### Crystals that contain phosphorus compared by minimum direct gaps

None of the values below were measured. The minimum direct gaps of these 7 crystals that contain phosphorus were calculated with B3LYP in the unnamed code. Before these calculations, the crystal structures had been relaxed with PBEsol. Of all the numbers in the table, only the mean atomic mass is fixed by the formula instead of calculated.

| crystal | structure | minimum direct gap (eV) | mean atomic mass (u) |
|---|---|---|---|
| GaPO4 | C222_1 | 6.75 | 27 |
| Li2BiPO6 | R3 | 3.31 | 35 |
| Al4As3P | Amm2 | 2.75 | 45 |
| BaNaP | P-62m | 2.05 | 64 |
| Ga4As3P | Amm2 | 1.90 | 67 |
| Ga2In3As2P3 | R3m | 1.09 | 73 |
| In4As3P | Amm2 | 0.86 | 89 |

GaPO4 tops the list for minimum direct gap with 6.75 eV, while In4As3P comes last with 0.86 eV. Whichever crystal comes first by mean atomic mass comes last by minimum direct gap, and so on down the list without exception. The minimum direct gap declines steadily along Al4As3P 2.75 eV, Ga4As3P 1.90 eV, In4As3P 0.86 eV, where one element is swapped for the next one down its group.